# Minimum direct gaps, crystals of space group R3m

Calculated with LDA in FLEUR MaX-R8.1: minimum direct gaps for 17 crystals of space group R3m. Geometries come from an earlier relaxation with PBEsol. The mean atomic mass column comes from the formula, not from the calculations.

```
crystal     minimum direct gap (eV)  mean atomic mass (u)
YGa2InN4                       1.24                  49.9
AlBAs2                         0.53                  46.9
Zr2AuIrSn2                     1.42                 134.8
Zn3CdSeS3                      1.30                  60.5
AlBP2                          1.47                  24.9
ZnCdSe2                        0.49                  83.9
B2PN                           1.46                  16.7
Sc2O3                          3.51                  27.6
AlIn3P4                        0.87                  61.9
CdPbSeS                        0.78                 107.7
YScGa2N4                       1.01                  41.2
GaAlSb2                        0.17                  85.1
AlBN2                          3.85                  16.5
Zr2AuRhSn2                     1.15                 120.0
GaAlN2                         2.71                  31.2
BaTiO3                         2.61                  46.6
YSc2In2N5                      1.63                  47.8
```

Minimum direct gap spans from 0.17 eV for GaAlSb2 to 3.85 eV for AlBN2. Mean atomic mass tends to be lower where minimum direct gap is larger. Zr2AuIrSn2 and AlBAs2 go against this: Zr2AuIrSn2 has the larger minimum direct gap (1.42 eV against 0.53 eV) but the higher mean atomic mass (134.8 u against 46.9 u). Replacing one element by the next of its group, going down, lowers minimum direct gap each time: AlBN2 3.85 eV, AlBP2 1.47 eV, AlBAs2 0.53 eV.